# Table of lattice parameter a and density of states near the Fermi level for crystals of space group P-3m1 that contain tellurium

We calculated the lattice parameter a and density of states near the Fermi level of 10 crystals of space group P-3m1 that contain tellurium with LDA in SIESTA 5.4.2. The results are collected in the table below.

| crystal | a (Å) | DOS within 0.2 eV of the Fermi level (states/eV per atom) |
|---|---|---|
| PdReTe4 | 3.88 | 0.93 |
| TaSn2Te6 | 3.90 | 0.64 |
| PdMoTe4 | 3.79 | 0.63 |
| TiTaTe4 | 3.66 | 0.59 |
| PdWTe4 | 3.65 | 0.56 |
| TiSnTe4 | 3.92 | 0.53 |
| PtSnTe4 | 4.10 | 0.46 |
| Cd3Te2Se | 4.11 | 0.38 |
| Al2Te3 | 3.97 | 0.33 |
| Ge2Sb2Te5 | 4.23 | 0.12 |

As a rule of thumb for this table, the larger the lattice parameter a, the lower the density of states near the Fermi level. Not every pair of crystals follows it. The tendency does not hold for PdReTe4 and PdWTe4. For PdReTe4, the lattice parameter a is 3.88 Å and the density of states near the Fermi level is 0.93 states/eV per atom. For PdWTe4, they are 3.65 Å and 0.56 states/eV per atom. So PdReTe4 has the larger lattice parameter a but the higher density of states near the Fermi level.